Here we look at 6 crystals of space group R-3 that contain oxygen. The table shows their lattice parameter c and volume per atom. We calculated these values with SOGGA, using VASP. The column with the mean atomic mass needs no calculation. You can get it from the formula alone.

| crystal | mean atomic mass (u) | c (Å) | volume per atom (Å³) |
|---|---|---|---|
| BaTiO3 | 46.6 | 16.59 | 13.93 |
| SrTiO3 | 36.7 | 15.69 | 12.97 |
| Ba2ScBiO6 | 62.5 | 14.40 | 14.46 |
| Sr2ScBiO6 | 52.5 | 14.02 | 13.70 |
| MgTiO3 | 24.0 | 13.83 | 10.16 |
| TeSeO6 | 37.8 | 12.68 | 10.54 |

A pattern appears when we sort by lattice parameter c. As the lattice parameter c becomes larger, the volume per atom mostly becomes larger. Some crystals may break the pattern. The trend has exceptions, and BaTiO3 and Ba2ScBiO6 are one example. BaTiO3 has a larger lattice parameter c than Ba2ScBiO6 (16.59 Å versus 14.40 Å). Still, the volume per atom of BaTiO3 is smaller (13.93 Å³ versus 14.46 Å³). The table contains 3 crystals that contain titanium. For these, the mean lattice parameter c comes to 15.37 Å. For all others it comes to 13.70 Å.